# Computed volume per atom and density for crystals of four elements

Below are the volume per atom and density of 9 crystals of four elements, obtained from r2SCAN calculations in VASP. The mean atomic mass requires no calculation, since the formula alone fixes it.

```
crystal     structure  mean atomic mass (u)  volume per atom (Å³)  density (g/cm³)
AlPd6BBi          P-6                    98                  15.0           10.863
Ti2CoIrSb2      P-4m2                    98                  18.1            9.044
AlTlSeS           R3m                    86                  22.4            6.352
Ba2SrZr3O9     P4/mmm                    52                  14.7            5.879
In6BAs2P5        I4mm                    72                  20.9            5.697
In8SbAs6P          Cm                    95                  28.9            5.453
Al3GaCu4O8       C2/m                    33                  10.2            5.437
GaB5As3P3        P3m1                    37                  13.9            4.400
Cs2NaBiI6      P4/mmm                   126                  47.7            4.384
```

Ordered by volume per atom, the crystals fall roughly into the same order of mean atomic mass. The trend does not hold for AlTlSeS relative to AlPd6BBi. The volume per atom is larger for AlTlSeS (22.4 Å³) than for AlPd6BBi (15.0 Å³), while the mean atomic mass is lower for AlTlSeS (86 u) than for AlPd6BBi (98 u). No crystal in the table exceeds Cs2NaBiI6 in volume per atom, at 47.7 Å³, and none falls below Al3GaCu4O8, at 10.2 Å³.